**Minimum direct gap and mean nearest-neighbour distance for crystals of space group P-3m1**

Calculated values (r2SCAN+D3(BJ), GPAW) of the minimum direct gap and mean nearest-neighbour distance are listed for 10 crystals of space group P-3m1.

```
crystal     minimum direct gap (eV)  mean nearest-neighbour distance (Å)
CaCd2P2                         1.4                                 2.68
SrZn2As2                        0.8                                 2.64
TiSnSe4                         0.4                                 2.63
ZrSn3Se4S4                      1.4                                 2.63
TiSn3Se4S4                      0.6                                 2.60
In2SeS                          1.1                                 2.58
ZrSn2S6                         1.9                                 2.57
HfSnS4                          2.1                                 2.55
AsS                             0.2                                 2.51
Ga2TeSe                         1.0                                 2.50
```

Sorting by mean nearest-neighbour distance gives no clear order in the minimum direct gap.